For 7 point defects in crystals that contain tungsten, the defect formation energy and density of states near the Fermi level were calculated in VASP 6.6.1 with rVV10, and the table collects the results.

| crystal | crystal structure | defect | defect formation energy (eV) | DOS within 0.4 eV of the Fermi level (states/eV per atom) |
|---|---|---|---|---|
| NbWSe4 | P-6m2 | Nb vacancy, cell of 23 atoms | 3.61 | 0.29 |
| TiWMo2Te8 | Imm2 | Te vacancy (site 3 of 4), cell of 23 atoms | 2.80 | 0.58 |
| WMoTe4 | Pm | Te-on-Mo antisite (site 2 of 2), cell of 24 atoms | 2.39 | 0.38 |
| VWTe2Se2 | P-6m2 | Se interstitial, cell of 25 atoms | 1.92 | 0.41 |
| HfWSe2S2 | P3m1 | Se vacancy (next to 3 Hf), cell of 23 atoms | 1.85 | 0.24 |
| NbWTeSe3 | P3m1 | Cu interstitial, cell of 25 atoms | 0.74 | 0.39 |
| WSnTeSeS2 | P3m1 | Te-on-Se antisite, cell of 24 atoms | 0.46 | 0.31 |

Of all entries, the density of states near the Fermi level was highest for the Te vacancy in TiWMo2Te8 (0.58 states/eV per atom) and lowest for the Se vacancy in HfWSe2S2 (0.24 states/eV per atom). The density of states near the Fermi level and the defect formation energy did not appear to be related in any clear way here. All defects were treated as neutral, with energies referred to exchange of atoms with the pure elements.